The table below lists the minimum direct gaps of 11 crystals that contain hafnium, which I calculated with RPBE in GPAW. The structures were relaxed beforehand with PBE+D3(BJ), not with the method used here. Unlike the other columns, the mean atomic mass follows directly from the formula.

```
crystal    structure  mean atomic mass (u)  minimum direct gap (eV)
HfSnSe3S        P3m1                  94.4                     1.01
HfO2       CdI2 type                  70.2                     4.89
HfSeS           C2/m                  96.5                     0.49
HfSnS4         P-3m1                  70.9                     1.70
Zr2Hf3S10       C2/m                  69.2                     0.92
HfTiS4         P-3m1                  59.1                     0.41
HfSeS           P3m1                  96.5                     1.63
HfCl4           C2/c                  64.1                     3.94
ZrHfS4         P-3m1                  66.3                     1.47
HfSn2S6        P-3m1                  67.6                     1.66
HfS2       CdI2 type                  80.9                     1.82
```

The minimum direct gap ranges from 0.41 eV for HfTiS4 to 4.89 eV for HfO2. I see no clear relation between mean atomic mass and minimum direct gap in this table. HfO2 and HfSnS4 have nearly the same mean atomic mass (70.2 u and 70.9 u) but clearly different minimum direct gaps: 4.89 eV and 1.70 eV.